Below you'll find 6 crystals that contain copper with their longitudinal speed of sound, elastic constant C11, basal-plane phonon-limited resistivity at 300 K and elastic constant C13. These are calculated values. The method was r2SCAN, run in the unnamed code.

```
crystal           longitudinal speed of sound (km/s)  C11 (GPa)  basal-plane phonon-limited resistivity at 300 K (μΩ cm)  C13 (GPa)
AlCuIr (P3m1)                                  5.125      334.6                                                    16.45        115
Al2CuRu (P4/mmm)                               6.624      279.4                                                     7.92        122
AlNiCu (P3m1)                                  5.832      239.1                                                     8.87         93
TiAl2Cu (P4/mmm)                               7.096      217.7                                                    14.23         88
TiAlCu2 (P4mm)                                 5.762      169.0                                                    22.81        131
LaCu2 (P6/mmm)                                 3.644      108.7                                                    16.85         52
```

For longitudinal speed of sound, TiAl2Cu is at the top with 7.096 km/s. LaCu2 is at the bottom with 3.644 km/s. Basal-plane phonon-limited resistivity at 300 K and longitudinal speed of sound mostly move in opposite directions. Where the basal-plane phonon-limited resistivity at 300 K is higher, the longitudinal speed of sound is usually lower. TiAl2Cu and Al2CuRu go against this. TiAl2Cu has the higher basal-plane phonon-limited resistivity at 300 K, 14.23 μΩ cm against 7.92 μΩ cm. Yet its longitudinal speed of sound is higher, 7.096 km/s against 6.624 km/s.